I ran PET-OMAD-S calculations in UPET for 13 crystals that contain lithium. The table gives the resulting minimum optical phonon frequency and elastic constant C44 for each of them.

| crystal | structure | min. optical phonon at Γ (cm⁻¹) | C44 (GPa) |
|---|---|---|---|
| Li2PdH4 | I4/mmm | 243 | 8.3 |
| LiCuS | half-Heusler | 164 | 53.1 |
| Li2CdIr | F-43m | 146 | 45.9 |
| LiGaAuPt | F-43m | 123 | 39.7 |
| LiMgAgSn | F-43m | 112 | 41.8 |
| LiPd2Bi | Heusler | 88 | 34.6 |
| LiCdPt6 | P4/mmm | 76 | 94.7 |
| Li4AgCl5 | R-3m | 50 | 15.9 |
| LiAl2Cd2 | P4/nmm | 36 | 16.9 |
| Na3LiBr4 | P-43m | 31 | 2.4 |
| Li6InAuS4 | R-3 | -47 | 3.7 |
| Li2WSnO6 | P4/m | -199 | 58.6 |
| Li2TaPO6 | P4/m | -513 | 102.5 |

Sorting the table by minimum optical phonon frequency does not bring the elastic constant C44 values into any recognizable order.

Negative numbers in the phonon table are how imaginary frequencies are written, and an imaginary frequency tells us that the structure is not stable in this form.